### Computed electron affinity, band gap and ionisation energy in films that contain nitrogen

For 8 films that contain nitrogen, the electron affinity, band gap and ionisation energy were calculated with HSE03, using VASP. The values are collected below. Before these calculations, the structures had been relaxed with PBEsol.

| crystal | crystal structure | film | electron affinity (eV) | band gap (eV) | ionisation energy (eV) |
|---|---|---|---|---|---|
| Sc2Al3B5N10(11-20) | – | 7 Å, Sc at the surface | 1.35 | 2.176 | 3.530 |
| ScN(11-20) | P6_3/mmc | 5.5 Å | 1.90 | 1.679 | 3.574 |
| YScN2(110) | P4/mmm | 11.7 Å | 2.82 | 0.783 | 3.608 |
| La2Si3N4O3(100) | P-42_1m | 7.8 Å | 1.88 | 2.514 | 4.392 |
| ScAlInN3(11-20) | P3m1 | 9.4 Å | 3.57 | 1.081 | 4.646 |
| MgGeN2(100) | Pna2_1 | 13.8 Å | 3.11 | 2.374 | 5.487 |
| Si3N4(0001) | P6_3/m | 7.3 Å | 3.49 | 2.981 | 6.467 |
| BN(11-20) | wurtzite | 7.6 Å | 2.23 | 5.142 | 7.368 |

Sorting by band gap roughly sorts by ionisation energy as well, in the same direction. This does not hold for Sc2Al3B5N10(11-20) against YScN2(110). With 2.176 eV its band gap is larger than the 0.783 eV of YScN2(110), but its ionisation energy is lower: 3.530 eV compared with 3.608 eV. The mean band gap is 1.430 eV for the 4 crystals that contain scandium and 3.253 eV for those that do not.